Minimum optical phonon frequency and estimated Vickers hardness across crystals that contain carbon

We calculated minimum optical phonon frequency and estimated Vickers hardness for 7 crystals that contain carbon with PBE, using GPAW. The table gives the results.

```
crystal	structure	min. optical phonon at Γ (cm⁻¹)	estimated Vickers hardness (GPa)
SiC	P6_3mc	190	27.79
Si5SnC6	P31m	188	24.12
Si4SnC5	P3m1	102	22.59
Si2SnC3	Imm2	192	21.39
Si3C	P-4m2	188	12.06
Si6SnC	R3m	101	8.53
Sn5C3	P-43m	71	5.45
```

SiC has the highest estimated Vickers hardness in the table, 27.79 GPa. The lowest estimated Vickers hardness, 5.45 GPa, belongs to Sn5C3. Crystals with a higher estimated Vickers hardness mostly have a higher minimum optical phonon frequency. Against this tendency, Si5SnC6 has a higher estimated Vickers hardness than Si2SnC3 (24.12 GPa against 21.39 GPa) and still a lower minimum optical phonon frequency (188 cm⁻¹ against 192 cm⁻¹).